Calculated work function and density of states near the Fermi level of films with (11-20) faces

For 13 films with (11-20) faces, the work function and density of states near the Fermi level were calculated with PBE. The program used was SIESTA. The table below shows the results. The structures used here are not relaxed with the same method. They were relaxed earlier with PBEsol.

\begin{tabular}{lrrrr}
\hline
crystal & crystal structure & film & work function (eV) & DOS within 0.2 eV of the Fermi level (states/eV per atom) \\
\hline
ZrTiVN3(11-20) & P3m1 & 4.6 Å & 2.960 & 0.70 \\
Ti2InC(11-20) & P6\_3/mmc & 4.7 Å & 3.425 & 0.85 \\
TiNbCN(11-20) & R3m & 6.1 Å & 3.504 & 0.45 \\
MoC(11-20) & WC type & 4.3 Å & 3.857 & 0.70 \\
PtBi(11-20) & NiAs type & 8.7 Å & 4.078 & 0.52 \\
CoRh(11-20) & WC type & 3.9 Å & 4.104 & 1.37 \\
TiNiSi4(11-20) & R-3m & 5.5 Å & 4.444 & 0.58 \\
Al2NiCuPt(11-20) & P3m1 & 8.1 Å & 4.474 & 0.53 \\
Si3Ge2C(11-20) & P3m1 & 7.3 Å & 4.538 & 0.23 \\
Co2NiSi6(11-20) & P-3m1 & 3.8 Å & 4.547 & 0.48 \\
CoPt(11-20) & WC type & 6.7 Å & 4.550 & 1.34 \\
Co3Ge2(11-20) & P-6m2 & 5.8 Å & 4.624 & 1.09 \\
Ta7Ge2C5(11-20) & – & 11 Å, Ge at the surface & 4.665 & 0.76 \\
\hline
\end{tabular}

There is no clear trend linking the work function to the density of states near the Fermi level in this set of crystals.